Crystals that contain aluminium and their calculated lattice thermal conductivity at 300 K, maximum zone-centre phonon frequency without LO shift and density

The table lists the lattice thermal conductivity at 300 K, maximum zone-centre phonon frequency without LO shift and density of 17 crystals that contain aluminium, as calculated with r2SCAN in VASP 6.6.1.

```
crystal             lattice thermal conductivity at 300 K (W/(m K))  max. phonon at Γ, no LO shift (cm⁻¹)  density (g/cm³)
Ba2TaAlO6 (Fm-3m)                                                 9                                   786              7.6
AlGaBi2 (R3m)                                                    18                                   289              6.6
AlInBi2 (R3m)                                                     8                                   281              6.5
Al2GaN3 (P4/nmm)                                                 22                                   830              5.3
AlGaIn2Sb4 (P-4m2)                                               15                                   318              5.3
Sc2Al3InN6 (P-3m1)                                               13                                   759              5.1
AlInSbAs (R3m)                                                   21                                   350              4.9
Al2InBiP2 (Cm)                                                   16                                   433              4.8
AlGa2Sb2P (P3m1)                                                 23                                   360              4.7
AlBSbAs (R3m)                                                    13                                   557              4.6
AlInSbP (Pmm2)                                                   23                                   364              4.5
GaAlAs2 (P-4m2)                                                  44                                   375              4.5
Al5GaAs6 (P-4m2)                                                 50                                   397              4.0
ScAl5N6 (P-4m2)                                                 108                                   856              3.3
Al3AsPN (Imm2)                                                   25                                   535              3.3
AlP (wurtzite)                                                   97                                   439              2.3
AlSiP (R3m)                                                      87                                   500              2.3
```

Of all crystals listed, ScAl5N6 has the highest lattice thermal conductivity at 300 K (108 W/(m K)), while AlInBi2 has the lowest (8 W/(m K)). In most cases, the crystals with a higher density are those with a lower lattice thermal conductivity at 300 K. An exception is found in Al2GaN3 and AlBSbAs: although the density of Al2GaN3 is higher (5.3 g/cm³ against 4.6 g/cm³), its lattice thermal conductivity at 300 K is higher than that of AlBSbAs (22 W/(m K) against 13 W/(m K)).